The table lists 7 point defects in crystals that contain nitrogen with their maximum atomic spin moment and gap between filled and empty levels. Every value comes from my BLYP calculations in SIESTA 5.4.2. I should mention that the geometries were relaxed beforehand with PBEsol.

```
crystal  crystal structure                                                                 defect  max. spin moment of an atom (μB)  gap between filled and empty levels (eV)
Sc4InN5               I4/m                                           Sc vacancy, cell of 29 atoms                               0.2                                      0.00
Si2N2O              Cmc2_1                                             Sb-doped, cell of 30 atoms                               0.3                                      0.48
Al5BN6                  R3                                       B interstitial, cell of 49 atoms                               0.5                                      1.00
InAlN2                P3m1                                           In vacancy, cell of 35 atoms                               0.6                                      0.12
LiH2N                  I-4                                              C-doped, cell of 32 atoms                               0.7                                      1.33
Si3N4               P6_3/m                                           Si vacancy, cell of 27 atoms                               0.8                                      0.00
Li4NCl                C2/m  Mn-doped, −1.5% biaxial strain in the (10-10) plane, cell of 24 atoms                               3.3                                      0.00
```

As far as I can tell, knowing the gap between filled and empty levels of a crystal in this set tells you little about its maximum atomic spin moment. The spread in maximum atomic spin moment is set by Mn-doped Li4NCl, at 3.3 μB, and the Sc vacancy in Sc4InN5, at 0.2 μB.